## The formation energies of crystals that contain gold

For 12 crystals that contain gold, the formation energies were calculated with r2SCAN, using GPAW. The table collects the results. No calculation enters the mean atomic mass, which is fixed by the formula of each crystal.

\begin{tabular}{lrr}
\hline
crystal & mean atomic mass (u) & formation energy (eV/atom) \\
\hline
Cu2AgAuSn2 (I4mm) & 111.6 & 0.014 \\
InAu3Sb2 (I4/mmm) & 158.2 & -0.107 \\
InAuSb (Amm2) & 144.5 & -0.099 \\
Au3AsS4 (I-42m) & 99.3 & 0.091 \\
AuPb2 (I4/mcm) & 203.8 & -0.102 \\
AuSnAs (C2) & 130.2 & -0.103 \\
GaAuTe2 (P-3m1) & 130.5 & -0.064 \\
ZnAu2GeS4 (I-42m) & 82.5 & -0.296 \\
Cu2AuSn3 (P6\_3/mmc) & 113.4 & -0.059 \\
InCuAgAu (Pmm2) & 120.8 & -0.015 \\
In3Ag12Au (Pmmm) & 114.7 & -0.050 \\
AgAuSn (R3m) & 141.2 & 0.110 \\
\hline
\end{tabular}

Knowing the mean atomic mass of a crystal here says little about its formation energy. A mean formation energy of 0.015 eV/atom holds for the 4 crystals that contain silver, against −0.092 eV/atom for the rest. Of all entries, AgAuSn shows the highest formation energy and ZnAu2GeS4 the lowest formation energy.